# Crystals of space group P3m1: calculated volume per atom and density

The table lists the volume per atom and density of 9 crystals of space group P3m1. All values were calculated with MACE-MPA-0+D3(BJ) in MACE. A calculated crystal is not necessarily one that can be made. These calculations do not decide this. Some of the crystals here are known only on paper.

| crystal | volume per atom (Å³) | density (g/cm³) |
|---|---|---|
| Si2GeC3 | 10.919 | 4.18 |
| BaZr2TiPb2O9 | 14.150 | 7.24 |
| Al2InP3 | 21.934 | 3.30 |
| Zn2CdSeS2 | 22.235 | 4.81 |
| GaInP2 | 23.087 | 4.43 |
| Al2SbP | 24.147 | 3.55 |
| Ga3InSe3S | 25.419 | 4.84 |
| Al4Te2SeS | 26.376 | 3.73 |
| Cd4Pb2SeS5 | 29.004 | 5.26 |

Of all crystals in the table, BaZr2TiPb2O9 has the highest density, at 7.24 g/cm³. The lowest density belongs to Al2InP3, at 3.30 g/cm³. For these crystals, the volume per atom and the density appear unrelated. Density is the mean atomic mass divided by the volume per atom. With mass in u and volume in Å³, the quotient is multiplied by 1.6605 to give g/cm³. If only the 3 crystals that contain aluminium are counted, the mean density is 3.53 g/cm³. The other crystals give a mean of 5.13 g/cm³.